Substitution energy, change in volume per atom and distance to the site's neighbours of phosphorus-doped crystals

This table holds substitution energy, change in volume per atom and distance to the site's neighbours for 18 phosphorus-doped crystals. The values come from MACE-MPA-0+D3(BJ) calculations run in MACE.

```
crystal     crystal structure                                                             defect  substitution energy (eV)  change in volume (%)  mean distance to neighbours (Å)
Na2PdC2                 P-3m1                                          P-doped, cell of 30 atoms                      0.43                 2.636                           1.5795
HfTiO4                 P2_1/m                                          P-doped, cell of 48 atoms                      6.80                 2.361                           1.6920
HfTi3O8                  C222                                          P-doped, cell of 36 atoms                      7.23                 1.985                           2.3258
Na3SbO3                 I-43m                                          P-doped, cell of 28 atoms                      5.40                 5.395                           2.3377
GaSe                      R3m  P-doped, +2% biaxial strain in the (0001) plane, cell of 28 atoms                      1.12                -0.517                           2.3421
WMoS4                     R3m                                          P-doped, cell of 24 atoms                      1.53                -1.061                           2.4008
Mg2ZnCdO4                P4mm                                          P-doped, cell of 32 atoms                      3.72                 4.998                           2.4047
W2Te2SeS                 P3m1                                          P-doped, cell of 24 atoms                      1.21                 0.376                           2.4064
ZnHg3Se2S2               Pmm2                                          P-doped, cell of 32 atoms                      1.10                -0.147                           2.4217
MnCdTe2                    Cm                                          P-doped, cell of 32 atoms                      0.55                -2.432                           2.4276
MoTeS                    P3m1                                          P-doped, cell of 36 atoms                     -0.11                -1.883                           2.4351
Li8S3O                  Pm-3m                                          P-doped, cell of 48 atoms                      3.82                 2.898                           2.4469
Hf2SeS3                  P3m1                                          P-doped, cell of 24 atoms                      2.30                 0.113                           2.5050
In2SeS                    R3m                                          P-doped, cell of 32 atoms                      1.59                -0.331                           2.5099
Hf4TeSe7                   Pm                                          P-doped, cell of 24 atoms                      1.70                -0.844                           2.5143
HfSnO4                  P-3m1                                          P-doped, cell of 24 atoms                      4.70                 5.356                           2.5302
Sb2TeSe                  P3m1                                          P-doped, cell of 36 atoms                      0.69                -0.952                           2.6323
BiSbTe2Se                 R3m                                          P-doped, cell of 35 atoms                      1.28                -1.129                           2.9242
```

For the change in volume per atom, the two ends of the table are P-doped MnCdTe2 at -2.432 % and P-doped Na3SbO3 at 5.395 %. There is a tendency for the change in volume per atom to be larger in crystals whose substitution energy is higher. P-doped Hf4TeSe7 and P-doped Na2PdC2 go against this. The substitution energy is 1.70 eV for P-doped Hf4TeSe7 and 0.43 eV for P-doped Na2PdC2, while the change in volume per atom is -0.844 % for P-doped Hf4TeSe7 and 2.636 % for P-doped Na2PdC2, so P-doped Hf4TeSe7 has the smaller change in volume per atom despite its higher substitution energy. P-doped HfTi3O8 and P-doped Mg2ZnCdO4 also go against the tendency. The substitution energy of P-doped HfTi3O8 is higher, at 7.23 eV compared with 3.72 eV for P-doped Mg2ZnCdO4, but its change in volume per atom is smaller, with 1.985 % against 4.998 %. A mean change in volume per atom of 3.832 % holds for the 6 crystals that contain oxygen, compared with -0.514 % for the others. The defects are neutral, and their energies refer to atoms exchanged with the pure elements.